This table summarises the bulk modulus and Poisson's ratio of 9 crystals that contain manganese. The values are not measured but were calculated with MACE-MPA-0 in MACE 0.3.16. These calculations leave open whether each crystal can be prepared. Some of the structures considered are known only on paper.

<table>
<tr><th>crystal</th><th>bulk modulus (GPa)</th><th>Poisson's ratio</th></tr>
<tr><td>MnS (R-3m)</td><td>53.9</td><td>0.2452</td></tr>
<tr><td>MnCdS2 (R-3m)</td><td>72.8</td><td>0.3392</td></tr>
<tr><td>MnFeBi2O6 (R-3)</td><td>105.0</td><td>0.3103</td></tr>
<tr><td>Mn6ZnHgCN (P4mm)</td><td>133.9</td><td>0.2613</td></tr>
<tr><td>Mn2Fe2CoNiPt2 (Pm)</td><td>139.1</td><td>0.2914</td></tr>
<tr><td>MnFeNi2 (I-4m2)</td><td>159.1</td><td>0.2699</td></tr>
<tr><td>MnFe4Co6Ni4Pd (Fmmm)</td><td>162.6</td><td>0.2888</td></tr>
<tr><td>MnFeNi4Pt2 (C2/m)</td><td>208.2</td><td>0.2980</td></tr>
<tr><td>MnFePt6 (P4/mmm)</td><td>237.7</td><td>0.3300</td></tr>
</table>

MnCdS2 stands at the upper end of the range, with a Poisson's ratio of 0.3392, and MnS at the lower end, with 0.2452. Within this set of crystals, the bulk modulus does not appear to depend on the Poisson's ratio in any systematic way.